Results for point defects in crystals that contain silver: maximum atomic spin moment and maximum gap near the Fermi level

Using VASP and r2SCAN, we obtained the maximum atomic spin moment and maximum gap near the Fermi level of 13 point defects in crystals that contain silver, listed in the table that follows.

```
crystal	crystal structure	defect	max. spin moment of an atom (μB)	max. gap near the Fermi level (eV)
Ag2O3	Fdd2	Pd-doped, cell of 30 atoms	0.56	0.29
GaInAg2Te4	I-4	Ti-doped, cell of 40 atoms	0.89	0.47
Ag10SbPS8	Cm	Cu interstitial, cell of 41 atoms	0.20	0.49
TaCr3Ag2S8	R-3m	S vacancy (next to 1 Ag and 3 Cr), cell of 27 atoms	3.10	0.58
CdAg2SiS4	Pmn2_1	As-doped, cell of 32 atoms	0.28	0.58
InAgGeSe4	I-4	In vacancy, cell of 34 atoms	0.27	0.60
K2AgAs	Cmcm	12.5% Sn	0.25	0.65
ZnAg2SiTe4	I-4	Bi-doped, cell of 40 atoms	0.11	0.77
Mg2InAgTe4	I-42m	Pb-doped, cell of 40 atoms	0.11	0.89
InAg2BiS4	Pmn2_1	Hg-doped, cell of 32 atoms	0.07	1.37
GaAgO2	R-3m	Pb-doped, cell of 28 atoms	0.18	1.52
AgIO3	P6_3	16.7% W	0.07	2.10
TlAgGeF6	F-43m	Ge-on-Ag antisite, cell of 36 atoms	0.22	3.38
```

As a rule, though not a strict one, the maximum gap near the Fermi level decreases as the maximum atomic spin moment increases. Compare the Ge-on-Ag antisite in TlAgGeF6 and Bi-doped ZnAg2SiTe4. The Ge-on-Ag antisite in TlAgGeF6 has the larger maximum atomic spin moment, 0.22 μB against 0.11 μB, yet the maximum gap near the Fermi level of the Ge-on-Ag antisite in TlAgGeF6, at 3.38 eV, is larger than the 0.77 eV of Bi-doped ZnAg2SiTe4. Another case runs against the tendency as well. Although the maximum atomic spin moment of the In vacancy in InAgGeSe4 (0.27 μB) is larger than that of the Cu interstitial in Ag10SbPS8 (0.20 μB), the maximum gap near the Fermi level of the In vacancy in InAgGeSe4 is larger than that of the Cu interstitial in Ag10SbPS8, with 0.60 eV against 0.49 eV.